Computed density of states near the Fermi level and substitution energy of selected oxygen-doped crystals

Listed here are 9 oxygen-doped crystals together with their density of states near the Fermi level and substitution energy, each obtained from a PBEsol calculation in VASP 6.6.1.

| crystal | crystal structure | defect | DOS within 0.4 eV of the Fermi level (states/eV per atom) | substitution energy (eV) |
|---|---|---|---|---|
| HfTiC2 | P4/mmm | O-doped, cell of 32 atoms | 0.20 | -4.54 |
| TiC | rock salt | O-doped, cell of 32 atoms | 0.19 | -4.45 |
| ZrHfN2 | Pmma | O-doped, cell of 32 atoms | 0.25 | -1.47 |
| ZrN | rock salt | O-doped, cell of 54 atoms | 0.32 | -1.35 |
| TaNbN2 | P-6 | O-doped, cell of 36 atoms | 0.17 | -0.78 |
| WMoN2 | P6_3/mmc | O-doped, cell of 32 atoms | 0.40 | -0.01 |
| MoB2 | P6/mmm | O-doped, cell of 24 atoms | 0.45 | 1.26 |
| Ni2B | I4/mcm | O-doped, cell of 24 atoms | 0.66 | 1.74 |
| MgRh6P4 | P-6m2 | O-doped, cell of 33 atoms | 0.40 | 3.06 |

In general, the substitution energy tends to be higher where the density of states near the Fermi level is higher, though not in every case. O-doped HfTiC2 goes against this trend. Its density of states near the Fermi level is higher than that of O-doped TaNbN2, 0.20 states/eV per atom against 0.17 states/eV per atom. Yet its substitution energy is lower, -4.54 eV against -0.78 eV. At 3.06 eV, the substitution energy of O-doped MgRh6P4 is the highest listed here. The lowest value, -4.54 eV, is that of O-doped HfTiC2.